Table of shear modulus and elastic constant C12 for crystals that contain caesium

Below are calculated values of shear modulus and elastic constant C12 for 17 crystals that contain caesium. The calculations used PET-OMat-S in UPET 0.3.1.

| crystal | structure | shear modulus (GPa) | C12 (GPa) |
|---|---|---|---|
| Cs2LuAuI6 | P4/mmm | 3.53 | 10.9 |
| CsRbICl | P4mm | 4.21 | 9.8 |
| CsRbSnCl6 | F-43m | 4.68 | 6.3 |
| CsKAu2 | P4/mmm | 6.15 | 7.5 |
| Cs2HfPCl | P-6m2 | 6.52 | 38.2 |
| Cs5Sr2Bi3 | I4/mmm | 6.87 | 8.6 |
| Cs2ZrPCl | P-6m2 | 7.35 | 30.5 |
| Cs5Cd2As3 | I4/mmm | 7.66 | 17.3 |
| CsRbSn2Br6 | P4/mmm | 7.98 | 7.1 |
| CsSnBrCl2 | P4/mmm | 8.97 | 9.4 |
| CsF | rock salt | 9.98 | 12.1 |
| CsY2AsC | P4mm | 13.87 | 37.0 |
| CsFeMoP2 | I-4m2 | 14.30 | 40.5 |
| Cs2TlNiF6 | Fm-3m | 22.69 | 28.3 |
| CsLaSn2S6 | P4/mmm | 23.08 | 51.2 |
| CsYZr2O6 | P4/mmm | 70.27 | 88.6 |
| CsYV2O6 | P4/mmm | 78.75 | 128.8 |

In this table, the elastic constant C12 tends to be higher where the shear modulus is higher. CsRbSn2Br6 and Cs2LuAuI6 do not fit the tendency. The shear modulus is 7.98 GPa for CsRbSn2Br6 and 3.53 GPa for Cs2LuAuI6. The elastic constant C12 is 7.1 GPa for CsRbSn2Br6 and 10.9 GPa for Cs2LuAuI6, so the elastic constant C12 of CsRbSn2Br6 is lower. The 3 crystals that contain yttrium have a mean elastic constant C12 of 84.8 GPa. The others have a mean of 19.8 GPa. The elastic constant C12 is highest for CsYV2O6, with 128.8 GPa. It is lowest for CsRbSnCl6, with 6.3 GPa.

The calculations say nothing about whether these crystals can be made. Some have only been computed.